## Density of states near the Fermi level and mean nearest-neighbour distance across crystals of space group P-3m1

The table lists density of states near the Fermi level and mean nearest-neighbour distance for 9 crystals of space group P-3m1, all computed with r2SCAN+SOC in the unnamed plane-wave code.

```
crystal	DOS within 0.2 eV of the Fermi level (states/eV per atom)	mean nearest-neighbour distance (Å)
TiNbAlC	0.29	2.3285
TiAlWC	0.33	2.2746
Sc3Sb2S	0.33	2.7998
TaMo3N4	0.35	2.1660
In2AuSb3	0.48	2.9024
Zr3C2	0.52	2.2849
In3Ir2	0.58	2.7270
In3Rh2	0.62	2.7228
Ti4W5	1.21	2.6208
```

The density of states near the Fermi level ranges from 0.29 states/eV per atom for TiNbAlC to 1.21 states/eV per atom for Ti4W5. I see no consistent link between the mean nearest-neighbour distance and the density of states near the Fermi level in these data.